The table below lists the formation energy and mean nearest-neighbour distance of 10 crystals of four elements. All values were calculated with LDA in the unnamed code.

| crystal | structure | formation energy (eV/atom) | mean nearest-neighbour distance (Å) |
|---|---|---|---|
| SrBiAsO6 | P312 | -1.85 | 1.94 |
| AlBSbN | P-6m2 | 0.22 | 1.99 |
| CrAlWN3 | R32 | -0.88 | 2.04 |
| CoNiPd2Ge4 | Pm | -0.40 | 2.37 |
| Al8Co3Ni4Rh | P4/mmm | -0.73 | 2.45 |
| GeSn3Se2S6 | C2/m | -0.41 | 2.50 |
| MnCoNi3Pd3 | P-4m2 | 0.06 | 2.53 |
| Mg3Hg2Te3S2 | Cm | -0.69 | 2.57 |
| SrTaNiAs2 | I-4m2 | -0.66 | 2.62 |
| LaBiTe2O | P4/nmm | -1.65 | 2.70 |

The mean nearest-neighbour distance ranges from 1.94 Å for SrBiAsO6 to 2.70 Å for LaBiTe2O. In this table, the formation energy and the mean nearest-neighbour distance show no clear relation to each other.

Whether all of these crystals can be made is not something these calculations can tell. Some of them are known only on paper.